## A look at mean nearest-neighbour distance and formation energy in crystals that contain tin

Calculations with PBEsol, run in VASP, supplied the mean nearest-neighbour distance and formation energy of the 14 crystals that contain tin collected in the table below. The mean atomic mass shown alongside follows from the formula alone and is not a calculated result.

```
crystal,structure,mean nearest-neighbour distance (Å),formation energy (eV/atom),mean atomic mass (u)
Si2Sn3,R3m,2.568,0.12,82.5
Si4Ge7Sn5,P3m1,2.492,0.11,75.9
Au3Sn,I4/mmm,2.954,-0.07,177.4
In6Au2Sn,P-3m1,2.865,-0.15,133.5
Ti5GeSnC5,Cm,2.093,-0.22,40.9
ZnAu2SnS4,I-42m,2.390,-0.24,88.3
CdCu2SnSe2S2,C2,2.361,-0.38,72.5
Zn3SnS4,Cmmm,2.536,-0.49,55.4
Rb2SnBr2Cl4,I4/mmm,2.749,-1.48,65.7
Ca6GeSnO2,Fm-3m,2.559,-1.67,46.4
Nb2GeSnO8,Cmm2,1.996,-2.17,42.1
Mg3Sn2O7,Cmc2_1,2.021,-2.25,35.2
BaTiSnPbO6,I-4,2.128,-2.37,60.7
BaAl2SnO6,I-42m,2.023,-2.46,40.6
```

There is a general trend linking the two properties. Crystals whose mean nearest-neighbour distance is larger mostly have a mean atomic mass that is higher too. Rb2SnBr2Cl4 and ZnAu2SnS4 go against the tendency: Rb2SnBr2Cl4 has the larger mean nearest-neighbour distance of the two (2.749 Å against 2.390 Å), while its mean atomic mass is lower (65.7 u against 88.3 u). Nb2GeSnO8 has the smallest mean nearest-neighbour distance in the table (1.996 Å), and Au3Sn the largest (2.954 Å).

These calculations say nothing about whether each crystal can be made in practice, and a few of them have so far existed only on paper.